Computed bulk modulus, maximum zone-centre phonon frequency without LO shift and volume per atom across crystals of space group P-3m1

This table holds calculated bulk modulus, maximum zone-centre phonon frequency without LO shift and volume per atom for 10 crystals of space group P-3m1. The method was PBE, and the program was the unnamed code.

```
crystal      bulk modulus (GPa)  max. phonon at Γ, no LO shift (cm⁻¹)  volume per atom (Å³)
Ag3IBr2                      37                                 114.9                 26.34
ZnPb2Te2Se                   45                                 135.9                 29.61
CuAu5Sn6                     75                                 197.9                 23.06
Mn3Ga2InNi6                 148                                 253.8                 12.79
SrAl2GaSi                    51                                 345.8                 23.54
Li5Al4                       42                                 388.0                 16.03
BaCaSi4                      55                                 410.3                 23.39
TaNbC                       240                                 626.2                 14.08
ScAlAg2O4                   134                                 684.6                 12.74
LaLuAl2O6                   160                                 847.9                 12.67
```

The volume per atom is largest for ZnPb2Te2Se and smallest for LaLuAl2O6. The two values are 29.61 Å³ and 12.67 Å³. A larger volume per atom usually goes with a lower maximum zone-centre phonon frequency without LO shift in this table.

BaCaSi4 goes against this. Its volume per atom is larger than that of Mn3Ga2InNi6 (23.39 Å³ against 12.79 Å³). Yet its maximum zone-centre phonon frequency without LO shift is higher (410.3 cm⁻¹ against 253.8 cm⁻¹). SrAl2GaSi and CuAu5Sn6 are another exception. SrAl2GaSi has the larger volume per atom, 23.54 Å³ against 23.06 Å³. Yet its maximum zone-centre phonon frequency without LO shift is higher, 345.8 cm⁻¹ against 197.9 cm⁻¹.